Calculated band gaps of crystals that contain boron

Below are 14 crystals that contain boron. Their band gaps were computed at the vdW-DF level with SIESTA 5.4.2. Before these calculations, all structures had been relaxed with PBE+D3(BJ). The mean atomic mass is not a calculated result. It follows directly from the chemical formula.

```
crystal  structure  mean atomic mass (u)  band gap (eV)
ZnB2I8       P-3m1                   100          0.390
Sc3B5N8       P3m1                    19          0.000
AlB6As7       Fmm2                    44          0.000
InB7N8        Imm2                    19          0.398
CaB2I8       P-3m1                    98          1.312
MgB2I8       P-3m1                    96          0.823
AlB6P7        Fmm2                    22          0.000
AlB6Sb7       Fmm2                    67          0.000
In3B5N8       P3m1                    32          0.000
CdB2I8       P-3m1                   104          0.603
B4PN3        P-6m2                    15          0.156
AlB6N7        Fmm2                    14          3.328
B5Sb3N8       P3m1                    33          0.000
AlB7N8        Imm2                    13          3.107
```

We look for a trend between the band gap and the mean atomic mass. This table shows none.